### Calculated surface energy and band gap of films that contain scandium

This table contains the surface energy and band gap of 10 films that contain scandium. All values were obtained from calculations with r2SCAN in VASP.

```
crystal	crystal structure	film	surface energy (J/m²)	band gap (eV)
ScSn3(0001)	P6_3/mmc	5.6 Å	0.37	0.000
MgSc(110)	CsCl type	7.6 Å	1.18	0.000
ScGaCu2O4(11-20)	P-3m1	4.6 Å	1.21	1.061
MgSc2N(10-10)	P6_3/mmc	5.5 Å	1.36	0.000
ScAgGe(10-10)	P-62m	19.7 Å	1.42	0.000
ScC(001)	rock salt	18.5 Å	1.46	0.000
ScIn2N3(100)	Cmc2_1	16.0 Å	1.54	1.510
Sc2PtIr(110)	P4/mmm	9.1 Å	1.58	0.000
ScInN2(11-20)	R-3m	4.9 Å	2.47	0.000
Sc5GaN6(010)	C2/m	4.7 Å	3.23	0.000
```

- Among these crystals, the surface energy is highest for Sc5GaN6(010) (3.23 J/m²) and lowest for ScSn3(0001) (0.37 J/m²).
- No clear connection between the band gap and the surface energy can be discerned in these data.
- Among the 4 crystals that contain nitrogen, the surface energy averages 2.15 J/m², whereas the remaining crystals average 1.20 J/m².